### Table of density of states near the Fermi level and work function for films that contain nitrogen

Below are 18 films that contain nitrogen. For each one the density of states near the Fermi level and work function were calculated with WC, using SIESTA 5.4.2. The crystal structures were relaxed beforehand with PBEsol.

```
crystal           crystal structure                    film  DOS within 0.2 eV of the Fermi level (states/eV per atom)  work function (eV)
NbVN2(11-20)                   P3m1                   7.7 Å                                                      0.583                3.71
Mo2N(10-11)                    R-3m                  12.3 Å                                                      0.613                3.68
TiN(110)                  rock salt                  10.4 Å                                                      0.442                2.86
Zr2HfN3(10-10)                P-3m1                   5.5 Å                                                      0.481                3.35
TaWN2(100)                   Pmn2_1                   4.6 Å                                                      0.325                3.39
HfTi2N3(110)                 I4/mmm                   6.5 Å                                                      0.356                2.49
ZrN(001)                  rock salt                  20.4 Å                                                      0.338                2.13
TaNbN2(100)                    Imm2                   8.8 Å                                                      0.528                3.93
Zr5CN4(100)                    C2/m                   4.7 Å                                                      0.496                3.38
Ru2N(11-20)                    R-3m                   6.8 Å                                                      1.108                4.42
Ta3CN2(010)                    Amm2                   4.6 Å                                                      1.004                4.14
VN(11-20)                   WC type                   9.5 Å                                                      0.527                3.85
TaN(11-20)                  WC type                   5.9 Å                                                      0.555                4.03
TaMo3N4(10-10)                P-3m1                   9.9 Å                                                      0.489                4.49
Zr2Ti2CN3(11-20)                R3m                   7.8 Å                                                      0.392                2.73
CaMgTa2N4(110)                    –  9 Å, Ca at the surface                                                      0.305                0.59
Ti4CN3(110)                  P4/mmm                   8.5 Å                                                      0.363                3.09
MgTa2CdN4(110)                    –  9 Å, Cd at the surface                                                      0.266                2.27
```

Sort the crystals by density of states near the Fermi level. The work function then mostly grows as well. So a higher density of states near the Fermi level tends to mean a larger work function. The trend fails for Mo2N(10-11) and TaMo3N4(10-10). Their density of states near the Fermi level values are 0.613 states/eV per atom and 0.489 states/eV per atom. Their work function values are 3.68 eV and 4.49 eV. The work function of Mo2N(10-11) is smaller, although its density of states near the Fermi level is higher.

Compare TiN(110) and TaWN2(100) as well. The density of states near the Fermi level is 0.442 states/eV per atom for TiN(110) and 0.325 states/eV per atom for TaWN2(100). The higher density of states near the Fermi level thus belongs to TiN(110). Even so, the work function of TiN(110) (2.86 eV) is smaller than that of TaWN2(100) (3.39 eV). TaMo3N4(10-10) has the largest work function in the table, 4.49 eV. The smallest work function belongs to CaMgTa2N4(110), with 0.59 eV.